### Table of calculated lattice parameter a, formation energy and density for crystals of space group P-6m2 that contain selenium

Listed below are the lattice parameter a, formation energy and density of 10 crystals of space group P-6m2 that contain selenium, as calculated with SevenNet-0+D3(BJ) using SevenNet. The mean atomic mass is given for reference and is derived from the chemical formula alone. Calculations of this kind do not show whether all of these crystals can be made, and some of them exist only on paper.

```
crystal     mean atomic mass (u)   a (Å)  formation energy (eV/atom)  density (g/cm³)
WMoSe2S2                   83.64  3.2233                      -0.838             7.46
Ga2SeS                     62.62  3.6748                      -0.644             4.54
Mo2TeSe3                   92.74  3.3394                      -0.620             7.25
GaSe                       74.35  3.7720                      -0.580             4.98
In2SeS                     85.17  3.9493                      -0.548             5.10
GaInSe2                    85.62  3.9030                      -0.525             5.21
AlGaIn2Se6                 80.02  4.2254                      -0.513             5.43
WMoTe2Se2                 115.49  3.4015                      -0.426             8.66
Ga2TeSe                    86.50  3.9329                      -0.426             5.29
GaInTeSe                   97.78  4.0270                      -0.364             5.51
```

Of the crystals listed, AlGaIn2Se6 has the largest lattice parameter a (4.2254 Å) and WMoSe2S2 the smallest lattice parameter a (3.2233 Å). In general, a higher formation energy is accompanied by a larger lattice parameter a.

Counter to this tendency, the lattice parameter a of WMoTe2Se2 (3.4015 Å) is smaller than that of In2SeS (3.9493 Å), even though the formation energy of WMoTe2Se2 is higher (-0.426 eV/atom vs -0.548 eV/atom). A mean lattice parameter a of 3.3214 Å is obtained for the 3 crystals that contain molybdenum, compared with 3.9263 Å for the rest.